For each of 9 crystals of space group R-3c, the table shows the mean nearest-neighbour distance, formation energy and density. These are calculated values (PET-OMat-S, UPET).

```
crystal   mean nearest-neighbour distance (Å)  formation energy (eV/atom)  density (g/cm³)
CoH3                                     1.59                      0.2860            4.568
Fe3C                                     1.91                      0.0329            7.401
VAl5                                     2.72                     -0.1570            3.345
NbAl5                                    2.77                     -0.2271            3.852
Al5Cu                                    2.77                      0.0090            3.515
TaAl5                                    2.77                     -0.1769            5.334
Pd2RuBi3                                 2.79                     -0.0575           11.614
Sr3As2                                   3.09                     -1.0870            3.633
Cs4PbBr6                                 3.31                     -1.7245            4.020
```

Where the mean nearest-neighbour distance is larger, the formation energy is usually lower. Al5Cu and VAl5 run the other way. The mean nearest-neighbour distance of Al5Cu, at 2.77 Å, is larger than the 2.72 Å of VAl5, yet the formation energy of Al5Cu is higher, at 0.0090 eV/atom against -0.1570 eV/atom. Pd2RuBi3 and NbAl5 are another exception. Pd2RuBi3 has the larger mean nearest-neighbour distance (2.79 Å against 2.77 Å), yet its formation energy is higher than that of NbAl5: -0.0575 eV/atom against -0.2271 eV/atom. The range of formation energy runs from -1.7245 eV/atom for Cs4PbBr6 up to 0.2860 eV/atom for CoH3. The formation energy has no steady trend down the group: VAl5 -0.1570 eV/atom, NbAl5 -0.2271 eV/atom, TaAl5 -0.1769 eV/atom.